The table below lists the mean nearest-neighbour distance, formation energy and density of states near the Fermi level of 9 crystals that contain carbon. All values were calculated with PBEsol in VASP.

| crystal | mean nearest-neighbour distance (Å) | formation energy (eV/atom) | DOS within 0.2 eV of the Fermi level (states/eV per atom) |
|---|---|---|---|
| Si4GeSnC4 (Imm2) | 1.98 | 0.22 | 0.1 |
| Si7C (R3) | 2.08 | 0.23 | 0.1 |
| Ge2Sn3C (I-4m2) | 2.45 | 0.46 | 0.2 |
| Ta4GeSnC4 (P3m1) | 2.14 | 0.19 | 0.3 |
| HfTa2MoC4 (Pmm2) | 2.21 | -0.58 | 0.3 |
| TaVC (P-3m1) | 2.10 | -0.53 | 0.4 |
| TiMoC (P31m) | 2.09 | -0.56 | 0.6 |
| Cr4AlGeC2 (P-6m2) | 2.11 | -0.19 | 0.9 |
| CeBC (I4mm) | 1.76 | 0.15 | 1.0 |

Ge2Sn3C came out with the largest mean nearest-neighbour distance, 2.45 Å, and CeBC with the smallest mean nearest-neighbour distance, 1.76 Å. I looked for a link between mean nearest-neighbour distance and density of states near the Fermi level but found none that was clear in these data. Si7C and TiMoC had almost the same mean nearest-neighbour distance (2.08 Å and 2.09 Å), but their density of states near the Fermi level differed clearly, at 0.1 states/eV per atom and 0.6 states/eV per atom.

Whether each of these crystals can be made was not shown by these calculations, and a few of them exist only on paper.